### Calculated bulk modulus and Poisson's ratio for crystals that contain molybdenum

This table holds the calculated bulk modulus and Poisson's ratio of 9 crystals that contain molybdenum. The calculations were done in the unnamed code at the r2SCAN level.

```
crystal    structure  bulk modulus (GPa)  Poisson's ratio
TaNbMo2         Cmm2                 226           0.3422
Ta3Mo3C5N         P2                 338           0.2467
VMoSi2Ge2       Aem2                 179           0.1773
MoO3          P6/mmm                 177           0.2389
MoSiC2          P3m1                 230           0.3252
WMo2Si6         C222                 227           0.2066
TiAlWMo        F-43m                 204           0.3915
AgMo3         P4/mmm                 184           0.3347
Ta3MoC2         P3m1                 274           0.2741
```

Of all crystals here, MoO3 comes out with the lowest bulk modulus, 177 GPa. At the other end is Ta3Mo3C5N, with 338 GPa. There is no clear connection between the Poisson's ratio and the bulk modulus of these crystals.